Crystals that contain selenium compared by formation energy and band gap

Using PBEsol in Quantum ESPRESSO, we computed the formation energy and band gap of 10 crystals that contain selenium. The table summarizes what came out.

```
crystal,formation energy (eV/atom),band gap (eV)
TiHg4GeSe8 (C2),-0.340,0.67
TeSe7 (Pm-3m),0.098,0.00
Cd3PtTeSe3 (P4/mmm),-0.248,0.00
Cu2P2Se7 (C2/m),0.099,0.00
ZrHf3Si4Se4 (I4mm),-1.109,0.00
PdSe (P4_2/m),-0.319,0.00
Zn2TeSe (P-6m2),-0.244,0.00
ZnPb4Se5 (I-4m2),-0.307,0.23
AlGaSe3 (Imma),-0.490,0.00
Nb2Se5 (Pmm2),-0.384,0.00
```

Of the crystals listed, Cu2P2Se7 has the highest formation energy (0.099 eV/atom) and ZrHf3Si4Se4 has the lowest formation energy (-1.109 eV/atom). Comparing the band gap column with the formation energy column, we find no clear pattern between the two.